# Summary of density and mean nearest-neighbour distance in crystals that contain germanium

For 12 crystals that contain germanium, we calculated the density and mean nearest-neighbour distance with MACE-MPA-0+D3(BJ), using MACE, and collect the results here. The mean atomic mass column is taken from the formulas rather than computed.

```
crystal	structure	density (g/cm³)	mean atomic mass (u)	mean nearest-neighbour distance (Å)
PtRuSiGe	P2_1	11.905	99	2.52
Ga2GeS	I-42d	4.605	61	2.41
Si2GePb3Cl18	R32	3.081	58	2.35
Ge2SnS5O	P1	3.558	49	2.11
ZnGeN2	Pna2_1	5.943	42	1.91
HfTi2GeO8	P2/m	6.109	40	1.95
SiGeSn2O8	C2	3.987	39	1.75
GeO2	P6_422	3.506	35	1.75
Si2GeSnO8	P3	2.841	31	1.69
Ti3GeO8	Cm	4.034	29	1.85
Ti3GeO8	Cmmm	4.655	29	1.93
Al2GeO5	Pnma	3.844	26	1.76
```

On the whole, entries whose mean atomic mass is higher also show a larger mean nearest-neighbour distance. Compare SiGeSn2O8 and Ti3GeO8 (Cmmm): SiGeSn2O8 has the higher mean atomic mass, 39 u against 29 u, yet its mean nearest-neighbour distance of 1.75 Å is smaller than the 1.93 Å found for Ti3GeO8 (Cmmm). In this set, the mean nearest-neighbour distance is largest for PtRuSiGe (2.52 Å) and smallest for Si2GeSnO8 (1.69 Å).